Mean nearest-neighbour distance, bulk modulus and band gap across crystals that contain silver

The table lists 8 crystals that contain silver with their mean nearest-neighbour distance, bulk modulus and band gap. I calculated all values with PBE in GPAW.

```
crystal         structure  mean nearest-neighbour distance (Å)  bulk modulus (GPa)  band gap (eV)
AgRh3          Cu3Au type                                 2.77               196.7            0.0
AlAgO2               R-3m                                 1.99               154.3            1.4
AgAu                 R-3m                                 2.93               114.1            0.0
TiAg            CsCl type                                 2.84               111.5            0.0
Mg4AgAu3            Im-3m                                 2.87                78.4            0.0
LiAgS        half-Heusler                                 2.61                52.8            0.5
LiCuAgTeS3I            P1                                 2.44                31.7            1.0
NaAgTe             P4/nmm                                 3.03                29.1            0.4
```

Where the mean nearest-neighbour distance is larger, the band gap is usually smaller. I note an exception in NaAgTe and AgRh3. The mean nearest-neighbour distance is 3.03 Å for NaAgTe and 2.77 Å for AgRh3, and the band gap is 0.4 eV and 0.0 eV, so the band gap of NaAgTe is larger.

Band gaps calculated with PBE are usually smaller than measured ones.